### Computed density, formation energy and volume per atom across crystals that contain strontium

The table below lists the density, formation energy and volume per atom of 10 crystals that contain strontium, calculated with MACE-MPA-0 in MACE 0.3.16.

| crystal | density (g/cm³) | formation energy (eV/atom) | volume per atom (Å³) |
|---|---|---|---|
| BaSrCu2Ge6 (Amm2) | 6.105 | -0.328 | 21.4 |
| BaSrAl4Ga4 (C2/m) | 4.594 | -0.381 | 22.1 |
| SrNi2Ge2 (I4/mmm) | 6.419 | -0.511 | 18.1 |
| Sr3CrN3 (P6_3/m) | 4.260 | -0.876 | 19.9 |
| SrLi2Ta2S7 (I4/mmm) | 4.357 | -1.137 | 21.8 |
| BaSrNbPbO6 (Pmmm) | 6.481 | -2.441 | 15.9 |
| SrTaNO2 (Pmc2_1) | 7.694 | -2.534 | 13.6 |
| SrMgNb2O6 (P4/mmm) | 4.942 | -2.572 | 13.2 |
| SrCaHfRuO6 (I-4) | 6.489 | -2.719 | 12.9 |
| Sr3HfTi2O9 (Cmmm) | 5.838 | -3.362 | 12.9 |

At the top of the formation energy range sits BaSrCu2Ge6 with -0.328 eV/atom. At the bottom is Sr3HfTi2O9 with -3.362 eV/atom. Crystals with a higher formation energy mostly have a larger volume per atom as well, though not in every case. Compare SrNi2Ge2 with SrLi2Ta2S7. The formation energy of SrNi2Ge2 is higher (-0.511 eV/atom against -1.137 eV/atom), yet its volume per atom (18.1 Å³) is smaller than that of SrLi2Ta2S7 (21.8 Å³).